Calculations with G0W0@PBEsol in VASP have now been completed for 11 crystals that contain titanium, and the table presents the resulting band gaps. Structural relaxation had been carried out in advance with LDA, and the resulting geometries were used as given. It should be stated that the mean atomic mass follows from the formula alone and is not a calculated quantity.

```
crystal           structure  mean atomic mass (u)  band gap (eV)
ZrTiO4                 Pmmn                  33.8            3.8
HfTiO4                I-4m2                  48.4            4.2
TiO2                 I4/mmm                  26.6            3.2
Zr2HfTiO8                P1                  44.7            4.7
ZrTiO4                I-4m2                  33.8            4.0
Sr2TiSnO6              P4mm                  43.8            5.2
BaTiO3     cubic perovskite                  46.6            3.3
TiGeO4                 Immm                  30.7            5.2
BaTiO3                 Amm2                  46.6            3.7
HfTiPb2O6              P4mm                  73.7            3.0
TiO2               I4_1/amd                  26.6            3.7
```

The values of band gap and mean atomic mass do not appear to be related in any systematic way here.